For 10 crystals of space group R-3, this entry gives band gap and elastic constant C13 as obtained from r2SCAN calculations in the unnamed plane-wave code.

```
crystal     band gap (eV)  C13 (GPa)
Ba2SrRuO6            0.00       87.1
Si                   0.00       40.8
CoPtF6               1.38       40.2
Li2NbVO6             1.65       94.2
TiNiO3               2.20      126.1
GaInO3               2.43      126.6
HfNiO3               2.80      111.6
Lu3GaO6              4.44      131.2
Lu6AlGaO12           4.62      131.7
ScAlO3               5.04      123.7
```

A larger band gap goes, on the whole, with a higher elastic constant C13. Compared with TiNiO3, HfNiO3 has a larger band gap, 2.80 eV against 2.20 eV. Even so, its elastic constant C13 of 111.6 GPa is lower than that of TiNiO3, 126.1 GPa. The 3 crystals that contain gallium have a mean band gap of 3.83 eV. The others average 1.87 eV.